**Results for crystals of space group P4/mbm: density of states near the Fermi level and mean nearest-neighbour distance**

Here are the density of states near the Fermi level and mean nearest-neighbour distance of 8 crystals of space group P4/mbm. None of these values is taken from experiment: each comes from my own PBE calculation in GPAW.

| crystal | DOS within 0.2 eV of the Fermi level (states/eV per atom) | mean nearest-neighbour distance (Å) |
|---|---|---|
| LaB2C2 | 0.20 | 1.80 |
| Zr2FeB2 | 0.36 | 2.22 |
| Nb3Ga2 | 0.41 | 2.59 |
| Zn3Ge2 | 0.36 | 2.64 |
| Zr3Si2 | 0.77 | 2.65 |
| Zr2InNi2 | 0.66 | 2.67 |
| Lu2AgGe2 | 0.45 | 2.72 |
| Ga3Ge2 | 0.48 | 2.76 |

Crystals with a higher density of states near the Fermi level mostly have a larger mean nearest-neighbour distance as well. I note an exception in Zr3Si2 and Lu2AgGe2: Zr3Si2 has the higher density of states near the Fermi level (0.77 states/eV per atom, against 0.45 states/eV per atom for Lu2AgGe2), while its mean nearest-neighbour distance of 2.65 Å is smaller than the 2.72 Å of Lu2AgGe2. I find the largest mean nearest-neighbour distance for Ga3Ge2 (2.76 Å) and the smallest for LaB2C2 (1.80 Å).